For 16 crystals of space group Amm2 that contain oxygen, the minimum direct gaps were calculated with r2SCAN, using GPAW 26.7.0, and are collected in the table. The crystal structures had been relaxed beforehand with PBE. The mean atomic mass is derived from the chemical formula rather than from the calculations.

```
crystal,mean atomic mass (u),minimum direct gap (eV)
Li8SiGeO8,15.8,5.123
Li8TiGeO8,16.9,5.057
ZnBe3O4,19.6,4.114
MgV2SiO8,23.5,1.132
Li8GePbO8,25.7,2.366
MgV2SnO8,31.1,1.113
KLaTi2O6,37.0,2.913
Zn3CdO4,46.6,0.704
GeSnO3,47.9,2.741
Ba3ZrTi2O9,49.5,2.981
BaSrZr2O6,50.3,4.080
KLiTa2O6,50.4,3.253
Ba3Ti2PbO9,57.3,2.065
KLaHf2O6,63.1,4.377
SnPbO3,74.8,2.512
HfPbO3,86.7,3.283
```

No consistent tendency links the minimum direct gap to the mean atomic mass among the listed crystals. Li8SiGeO8 shows the largest minimum direct gap of the table and Zn3CdO4 the smallest. Averaged over the 4 crystals that contain lithium, the minimum direct gap is 3.950 eV. The remaining crystals average 2.668 eV.